Single layers: electron affinity and minimum direct gap

We compute the electron affinity and minimum direct gap of 8 single layers with LDA, using VASP, and collect the results in the table. A relaxation with rev-vdW-DF2 precedes these calculations and fixes the structures.

| crystal | electron affinity (eV) | minimum direct gap (eV) |
|---|---|---|
| MoSiH4N2 | 4.769 | 1.87 |
| CdPSe3 | 4.607 | 1.50 |
| PdS2 | 4.596 | 1.61 |
| SnBiSbTe4 | 4.584 | 0.87 |
| Ge2PBr | 4.578 | 1.15 |
| MoSe2 | 4.070 | 1.51 |
| GeS | 3.635 | 1.68 |
| TlI | 2.901 | 2.58 |

The electron affinity reaches its maximum for MoSiH4N2 (4.769 eV) and its minimum for TlI (2.901 eV). We find no clear link between the electron affinity and the minimum direct gap in this set. The electron affinity barely separates PdS2 (4.596 eV) from SnBiSbTe4 (4.584 eV), yet their minimum direct gap differs clearly, at 1.61 eV and 0.87 eV.